Listed below are 8 crystals that contain zinc with their band gaps, as calculated with r2SCAN in GPAW 26.7.0. Before these calculations, all structures had been relaxed using PBEsol. The mean atomic mass was not a calculated result. It followed directly from the chemical formula.

```
crystal             band gap (eV)  mean atomic mass (u)
ScZn2Ni (Heusler)           0.000                 58.60
TiZn3 (Cu3Au type)          0.000                 61.00
Zr2Zn (I4/mmm)              0.000                 82.61
Zn4Se3S (Cm)                2.093                 66.31
Rb2ZnNiCl6 (P-3m1)          2.510                 50.77
ZnS (zinc blende)           2.786                 48.72
ZnS (wurtzite)              2.865                 48.72
HfZnO3 (R3c)                4.299                 58.37
```

A larger band gap mostly went together with a lower mean atomic mass. An exception was Zn4Se3S: its band gap of 2.093 eV was larger than the 0.000 eV of ScZn2Ni, yet its mean atomic mass, 66.31 u, was higher than that of ScZn2Ni, 58.60 u.